# The band gaps of crystals of space group I-4

Below are calculated values of the band gaps for 12 crystals of space group I-4. The method is LAK, and the program is VASP. Before these calculations, the structures were relaxed with r2SCAN. The mean atomic mass follows directly from the formula. No calculation is needed for it. Some of these crystals exist only on paper. Calculations like these do not show whether they can be made.

| crystal | band gap (eV) | mean atomic mass (u) |
|---|---|---|
| SiGe5N8 | 3.3 | 36 |
| YAlIn2N4 | 1.8 | 50 |
| ScBiO4 | 2.8 | 53 |
| Cu2GePbS4 | 1.1 | 67 |
| InAgAuBSe4 | 0.8 | 93 |
| ZnCu2GeTe4 | 0.2 | 97 |
| ScAlCdTe4 | 1.6 | 99 |
| AlGaCdTe4 | 2.0 | 103 |
| ZnAg2GeTe4 | 0.6 | 108 |
| ZnGaInTe4 | 1.6 | 109 |
| ZnAu2GeTe4 | 0.0 | 130 |
| Tl2HgTe4 | 0.2 | 160 |

The band gap and the mean atomic mass tend to move in opposite directions. Where the band gap is larger, the mean atomic mass is mostly lower. The tendency fails for AlGaCdTe4 and Cu2GePbS4. Of the two, AlGaCdTe4 has the larger band gap, with 2.0 eV against 1.1 eV. But the mean atomic mass of AlGaCdTe4 is higher: 103 u against 67 u. The same holds for ZnGaInTe4 and ZnCu2GeTe4. The band gap of ZnGaInTe4 is 1.6 eV, and that of ZnCu2GeTe4 is 0.2 eV. So ZnGaInTe4 has the larger band gap. But the mean atomic mass of ZnGaInTe4 is higher, with 109 u against 97 u. The band gap averages 0.6 eV over the 4 crystals that contain zinc. Over the rest it averages 1.7 eV. Along ZnCu2GeTe4 0.2 eV, ZnAg2GeTe4 0.6 eV, ZnAu2GeTe4 0.0 eV, one element is replaced by the next one down its group. The band gap follows no steady direction. Of all crystals in the table, SiGe5N8 has the largest band gap, at 3.3 eV. The smallest band gap belongs to ZnAu2GeTe4, at 0.0 eV.